### Computed band gap and ionisation energy of films that contain arsenic

We calculate the band gap and ionisation energy of 10 films that contain arsenic with r2SCAN in the unnamed code and collect the values in the table below.

\begin{tabular}{lrrrr}
\hline
crystal & crystal structure & film & band gap (eV) & ionisation energy (eV) \\
\hline
Si3As3N(0001) & P6\_3/m & 3.8 Å & 2.4 & 6.0 \\
Al5SbAs3P(11-20) & R3m & 4.0 Å & 2.3 & 5.9 \\
In3AsP2(11-20) & P3m1 & 8.4 Å & 1.5 & 5.3 \\
Ga2SbAs(11-20) & P3m1 & 8.4 Å & 1.3 & 5.2 \\
GaAlAs2(110) & I-42d & 18.0 Å & 1.3 & 5.4 \\
GaIn2AsP2(010) & Cc & 6.2 Å & 0.8 & 5.5 \\
Sr2ZnAsP(100) & Cmc2\_1 & 6.3 Å & 0.6 & 3.6 \\
Zn2GeSnAs4(100) & I-4 & 14.4 Å & 0.6 & 5.2 \\
AlGaBiAs(11-20) & R3m & 12.6 Å & 0.5 & 4.6 \\
La5As4P(100) & Immm & 8.6 Å & 0.4 & 3.5 \\
\hline
\end{tabular}

Crystals with a higher ionisation energy mostly have a larger band gap as well. GaIn2AsP2(010) and In3AsP2(11-20) go against this tendency: GaIn2AsP2(010) has the higher ionisation energy (5.5 eV against 5.3 eV), yet its band gap is smaller (0.8 eV against 1.5 eV). Of all entries, Si3As3N(0001) reaches the highest ionisation energy (6.0 eV), while La5As4P(100) stays at the lowest (3.5 eV).